Calculated density of states near the Fermi level, net spin moment per atom and work function of films with (010) faces

The table below lists the density of states near the Fermi level, net spin moment per atom and work function of 6 films with (010) faces, all calculated with LDA in CP2K. These calculations start from structures relaxed with PBEsol, not with the method used for the properties themselves.

| crystal | crystal structure | film | DOS within 0.2 eV of the Fermi level (states/eV per atom) | net moment per atom (μB) | work function (eV) |
|---|---|---|---|---|---|
| FeB4(010) | Pnnm | 7.9 Å | 0.34 | 0.059 | 6.1 |
| MnCrAs2(010) | Pmc2_1 | 6.1 Å | 0.68 | 1.251 | 3.4 |
| FeNiB(010) | Ima2 | 5.0 Å | 0.86 | 0.867 | 3.9 |
| Zr2Ti2VN5(010) | Imm2 | 6.5 Å | 0.52 | 0.000 | 3.2 |
| Fe3Co(010) | Immm | 4.0 Å | 0.97 | 2.530 | 4.6 |
| FeCo(010) | Cmmm | 6.0 Å | 0.91 | 2.265 | 4.7 |

Of the crystals listed, Fe3Co(010) has the largest net spin moment per atom, 2.530 μB, and Zr2Ti2VN5(010) the smallest, 0.000 μB. As a rule, though not always, a crystal with a larger net spin moment per atom also has a higher density of states near the Fermi level. FeB4(010) and Zr2Ti2VN5(010) go against this trend. FeB4(010) has the larger net spin moment per atom of the two (0.059 μB against 0.000 μB), yet its density of states near the Fermi level, 0.34 states/eV per atom, is lower than that of Zr2Ti2VN5(010), 0.52 states/eV per atom.